Results for point defects in crystals that contain cadmium: distance to the site's neighbours, change in volume per atom and maximum gap near the Fermi level

Using the unnamed code at the r2SCAN level, we calculated the distance to the site's neighbours, change in volume per atom and maximum gap near the Fermi level of 12 point defects in crystals that contain cadmium. The results are tabulated below.

```
crystal,crystal structure,defect,mean distance to neighbours (Å),change in volume (%),max. gap near the Fermi level (eV)
Mg3Zn2CdO6,P31m,"Li-doped, cell of 36 atoms",1.96,-0.94,2.193
MgZn4CdO6,Cm,"Al-doped, cell of 24 atoms",1.81,-0.23,1.241
CdAg2SnSe2S2,Fmm2,"Br-doped, cell of 32 atoms",2.90,2.16,0.275
Cd3SeS2,I-4m2,"P-doped, cell of 30 atoms",2.52,-0.74,1.098
MgZn6CdO8,Cm,16.7% Al,1.81,-0.37,1.417
CdGeP2,I-42d,6.25% Si,2.49,0.56,0.749
Mg2ZnCd2HgTe6,C2,16.7% In,2.89,0.99,1.185
CdCN2,R-3m,"Al-doped, cell of 64 atoms",1.71,1.46,2.259
ZnCd2S3,Imm2,"As-doped, cell of 30 atoms",2.51,0.80,1.480
CdSiP2,I-42d,25% Zn,2.43,-2.71,1.589
MgCdSn2O6,R3,"V-doped, cell of 40 atoms",1.97,-1.45,1.782
Cd3Se2S,Cm,8.33% Br,2.90,1.77,1.192
```

The distance to the site's neighbours and the maximum gap near the Fermi level broadly move in opposite directions: crystals with a larger distance to the site's neighbours mostly show a smaller maximum gap near the Fermi level. For CdSiP2 with 25% Zn and Al-doped MgZn4CdO6 the pattern is reversed: CdSiP2 with 25% Zn has the larger distance to the site's neighbours (2.43 Å vs 1.81 Å) but the larger maximum gap near the Fermi level (1.589 eV vs 1.241 eV).